## Band gap and electron affinity for a set of single layers

Below are 6 single layers with their band gap and electron affinity. Each value was calculated in GPAW with r2SCAN. The structures used here come from an earlier relaxation with PBE.

```json
[
  {"crystal": "ScCl3", "band gap (eV)": 4.4, "electron affinity (eV)": 4.2},
  {"crystal": "PtSnS4", "band gap (eV)": 1.5, "electron affinity (eV)": 5.0},
  {"crystal": "HfSeS", "band gap (eV)": 1.1, "electron affinity (eV)": 5.0},
  {"crystal": "Hf3SeS5", "band gap (eV)": 1.4, "electron affinity (eV)": 5.1},
  {"crystal": "Hf2TiSe2S4", "band gap (eV)": 0.6, "electron affinity (eV)": 5.5},
  {"crystal": "V3ReS8", "band gap (eV)": 0.4, "electron affinity (eV)": 5.9}
]
```

In most cases, the electron affinity is smaller where the band gap is larger. This is a tendency, not a rule. One exception is Hf3SeS5. It has a larger band gap than HfSeS (1.4 eV against 1.1 eV), but its electron affinity is larger (5.1 eV against 5.0 eV). The band gap is largest for ScCl3 and smallest for V3ReS8. The values are 4.4 eV and 0.4 eV.